# Results for crystals of space group P3m1 that contain bismuth: lattice parameter a, minimum optical phonon frequency and shear modulus

We calculated the lattice parameter a, minimum optical phonon frequency and shear modulus of 12 crystals of space group P3m1 that contain bismuth. The calculations used MACE-MPA-0 and were run in MACE. The formula alone gives the mean atomic mass. No calculation was needed for it.

| crystal | a (Å) | min. optical phonon at Γ (cm⁻¹) | shear modulus (GPa) | mean atomic mass (u) |
|---|---|---|---|---|
| LuBiO3 | 3.684 | 74.5 | 21.2 | 86.39 |
| TiMnBiAs | 3.829 | 105.2 | 41.9 | 96.68 |
| FeMoBiP | 3.271 | 76.9 | 44.0 | 97.94 |
| HgSiBiN | 3.981 | 26.1 | 12.5 | 112.92 |
| CuAg2Bi | 3.285 | 34.7 | 7.4 | 122.07 |
| CuAgSnBi | 4.397 | 69.2 | 15.9 | 124.78 |
| InCuSnBi | 4.496 | 63.8 | 10.2 | 126.51 |
| AuPd3SnBi | 4.703 | 40.4 | 9.8 | 140.65 |
| CuAuSnBi | 4.423 | 64.7 | 17.6 | 147.05 |
| AlIn2Bi3 | 4.724 | 24.7 | 11.2 | 147.26 |
| AuPdSnBi | 4.388 | 64.0 | 18.3 | 157.77 |
| PdPtBiSb | 4.291 | 62.6 | 26.5 | 158.06 |

Of all crystals in the table, FeMoBiP has the highest shear modulus and CuAg2Bi the lowest. Crystals with a higher minimum optical phonon frequency mostly have a higher shear modulus as well. CuAgSnBi and PdPtBiSb break the tendency. With 69.2 cm⁻¹, CuAgSnBi has a higher minimum optical phonon frequency than PdPtBiSb, which has 62.6 cm⁻¹. Yet the shear modulus of CuAgSnBi, 15.9 GPa, is lower than that of PdPtBiSb, 26.5 GPa. CuAg2Bi and AlIn2Bi3 form one more exception. The minimum optical phonon frequency is higher for CuAg2Bi (34.7 cm⁻¹) than for AlIn2Bi3 (24.7 cm⁻¹). The shear modulus, however, is lower for CuAg2Bi. It is 7.4 GPa, compared with 11.2 GPa for AlIn2Bi3. A similar minimum optical phonon frequency does not mean a similar shear modulus. InCuSnBi has 63.8 cm⁻¹ and PdPtBiSb has 62.6 cm⁻¹, but their shear moduli are 10.2 GPa and 26.5 GPa.